Below are 7 crystals that contain magnesium with their band gap and density. The values come from calculations with WC, run in SIESTA.

```
crystal,band gap (eV),density (g/cm³)
MgZr3Si4 (Imm2),0.000,4.844
MgZr (CsCl type),0.000,4.508
MgZn2Cd3O6 (P3m1),0.000,5.880
MgCu2SnS4 (I-4),0.354,4.014
Mg2ZrSnO6 (P4/mmm),0.700,4.433
Mg3TeSe2 (P3m1),1.703,3.449
Mg5Cd3Se8 (P222),1.794,4.186
```

Of these crystals, 3 contain zirconium. Their mean band gap is 0.233 eV, against 0.963 eV for the others. In general, the higher the density, the smaller the band gap. Mg2ZrSnO6 and MgCu2SnS4 go against this. The density of Mg2ZrSnO6 is higher, 4.433 g/cm³ against 4.014 g/cm³. Yet its band gap is larger, 0.700 eV against 0.354 eV.

Measured band gaps are usually larger than those calculated with WC.